Calculated net spin moments per atom of crystals that contain sodium

This table gives the net spin moments per atom of 8 crystals that contain sodium as calculated with PBE+U in VASP. Before these calculations, the crystal structures had been relaxed with PBEsol. The mean atomic mass in the table is not a calculated result but follows directly from the formula.

| crystal | net moment per atom (μB) | mean atomic mass (u) |
|---|---|---|
| NaLiCr2F8 (Immm) | 0.50 | 23.83 |
| NaCrF4 (Cmmm) | 0.50 | 25.16 |
| NaMnF3 (cubic perovskite) | 0.00 | 26.98 |
| NaMnO2 (P-1) | 0.00 | 27.48 |
| KNaMnF4 (I4mm) | 0.71 | 27.57 |
| KNaNiF4 (I4mm) | 0.29 | 28.11 |
| NaCrS2 (P-3m1) | 0.75 | 34.78 |
| NaTlNiF4 (I4mm) | 0.29 | 51.72 |

KNaMnF4 and KNaNiF4 have nearly the same mean atomic mass, 27.57 u and 28.11 u, but clearly different net spin moment per atom: 0.71 μB against 0.29 μB. The mean atomic mass and the net spin moment per atom show no clear relation in this table.